### Crystals that contain indium: volume per atom and density

The volume per atom and density shown here for 11 crystals that contain indium come from CHGNet 0.3.0 calculations run in the chgnet package. The mean atomic mass is not a calculated result but follows from the formula.

| crystal | structure | volume per atom (Å³) | mean atomic mass (u) | density (g/cm³) |
|---|---|---|---|---|
| Al5InN6 | Cm | 11.466 | 27.81 | 4.028 |
| VInO3 | R32 | 12.029 | 42.75 | 5.902 |
| MnIn2FeO6 | P-6m2 | 12.286 | 43.64 | 5.899 |
| V2In2S3O3 | C2 | 17.747 | 47.57 | 4.451 |
| InAgO3 | R3m | 13.443 | 54.14 | 6.688 |
| ScIn3N4 | R3m | 15.776 | 55.68 | 5.861 |
| Li2InPd | F-43m | 16.605 | 58.78 | 5.878 |
| In2CdF4 | I4/mmm | 19.283 | 59.72 | 5.143 |
| GaInP2 | P-4m2 | 23.033 | 61.62 | 4.443 |
| AlGaIn2Se6 | R3 | 24.107 | 80.02 | 5.512 |
| KInPd | half-Heusler | 28.314 | 86.78 | 5.089 |

Volume per atom and mean atomic mass tend to rise together here: a higher mean atomic mass mostly comes with a larger volume per atom. ScIn3N4 and V2In2S3O3 go against this tendency. The mean atomic mass of ScIn3N4 is higher (55.68 u against 47.57 u), but its volume per atom is smaller (15.776 Å³ against 17.747 Å³). A mean volume per atom of 13.876 Å³ is found for the 4 crystals that contain oxygen, against 19.798 Å³ for the others. With 28.314 Å³, KInPd has the largest volume per atom listed, while Al5InN6 has the smallest at 11.466 Å³.